### Calculated maximum atomic spin moment and formation energy of crystals that contain cobalt

The table below lists the maximum atomic spin moment and formation energy of 9 crystals that contain cobalt, as calculated with PBE in VASP 6.6.1. The mean atomic mass is given for reference. It is determined by the formula rather than by the calculations.

| crystal | structure | mean atomic mass (u) | max. spin moment of an atom (μB) | formation energy (eV/atom) |
|---|---|---|---|---|
| Fe3Co4Ni5 | Pmmm | 58 | 2.8 | −0.051 |
| Al4Ga3Co3 | Im-3m | 49 | 0.0 | −0.248 |
| Co6W2P3 | Pmmn | 74 | 0.4 | −0.385 |
| FeCo3B2 | Fmm2 | 42 | 2.1 | −0.262 |
| Hf10CoSb5 | I422 | 153 | 0.6 | −0.464 |
| VCo2MoSi2 | Fmm2 | 53 | 0.1 | −0.156 |
| MnAl4Co4Ni11 | P4/mmm | 52 | 3.1 | −0.296 |
| Y6FeCo3Ni14 | R3m | 66 | 2.6 | −0.326 |
| BaTl2Co3Pb4 | Cmcm | 155 | 1.0 | 0.107 |

The maximum atomic spin moment ranges from 0.0 μB for Al4Ga3Co3 to 3.1 μB for MnAl4Co4Ni11. No clear tendency links the mean atomic mass with the maximum atomic spin moment in this set of crystals.